## Calculated minimum optical phonon frequency and refractive index for crystals of three elements

The table lists the minimum optical phonon frequency and refractive index of 19 crystals of three elements, all calculated with PBEsol in VASP 6.6.1.

```
crystal              min. optical phonon at Γ (cm⁻¹)  long-wavelength refractive index
GeCO4 (F-43m)                                   -251                              1.61
Ca2As2O7 (C2/m)                                  -74                              1.77
K2AgBr3 (P-3m1)                                   50                              1.84
YH3O3 (P6_3)                                     150                              1.86
ZrSiO4 (Cmmm)                                    134                              2.14
LaIO (P4/nmm)                                     59                              2.22
Al2CO (P-6m2)                                    300                              2.30
ScTaO4 (Cmmm)                                     47                              2.31
ZnHF (half-Heusler)                              177                              2.34
MgAl2S4 (spinel)                                 129                              2.38
ZnBeS2 (P3m1)                                    107                              2.39
Ca5Se4S (Immm)                                    79                              2.39
LaSO (Cmce)                                       68                              2.46
AgBiO2 (P6_3/mmc)                                 11                              2.58
Zn3Se2S (P3m1)                                    48                              2.64
TaAgO3 (R-3c)                                     55                              2.64
YGa2N3 (P3m1)                                     62                              2.69
ZnBe3Te4 (R3m)                                    44                              2.80
SrAsH (R3m)                                      121                              2.84
```

Knowing the minimum optical phonon frequency here tells you little about the refractive index. The highest refractive index belongs to SrAsH, at 2.84, and the lowest refractive index to GeCO4, at 1.61.

In this table, a negative phonon frequency stands for an imaginary one. An imaginary frequency means the structure is not stable in this form.